For 14 crystals of four elements we calculated the Poisson's ratio, density and static permittivity with PBEsol, using VASP 6.6.1, and collected the results in the table below. No calculation went into the mean atomic mass. It is derived from the formula of each crystal.

| crystal | structure | Poisson's ratio | mean atomic mass (u) | density (g/cm³) | static relative permittivity |
|---|---|---|---|---|---|
| Sc2AlGaS6 | R3 | 0.358 | 37.9 | 3.283 | 24.3 |
| Mg3ZnSi4O12 | C2 | 0.269 | 22.1 | 3.359 | 7.4 |
| SrCaMg2O8 | P-1 | 0.345 | 25.4 | 3.673 | 10.4 |
| MgSc4ZnO8 | F-43m | 0.294 | 28.4 | 3.981 | 15.9 |
| Al2GaB3N6 | P31m | 0.262 | 20.0 | 3.996 | 10.4 |
| ScInSi2O7 | C2 | 0.320 | 29.8 | 4.197 | 9.8 |
| Mg2SiGeO6 | R3 | 0.254 | 24.5 | 4.381 | 10.1 |
| TiSi2SnO8 | I-4m2 | 0.309 | 29.2 | 4.761 | 16.4 |
| BaSrHN | Cm | 0.247 | 60.0 | 4.890 | 18.8 |
| Sr2CdSe2F2 | P-4m2 | 0.283 | 69.1 | 5.270 | 11.8 |
| ScAl2InN4 | P2/m | 0.231 | 33.7 | 5.553 | 32.5 |
| NaZn2TlF6 | Pmm2 | 0.341 | 47.2 | 5.849 | 24.6 |
| NaLi2Rh3O6 | C2/m | 0.300 | 36.8 | 6.208 | 22.7 |
| MgZnW2O8 | P2 | 0.319 | 48.8 | 7.389 | 16.0 |

Of the crystals listed, Sc2AlGaS6 has the highest Poisson's ratio (0.358) and ScAl2InN4 the lowest (0.231). Knowing the Poisson's ratio of a crystal in this table tells you little about its density. Of the crystals in the table, 3 contain nitrogen. Their Poisson's ratio averages 0.247, while the other crystals average 0.308. SrCaMg2O8 and NaZn2TlF6 have nearly the same Poisson's ratio (0.345 and 0.341) but clearly different densities: 3.673 g/cm³ and 5.849 g/cm³.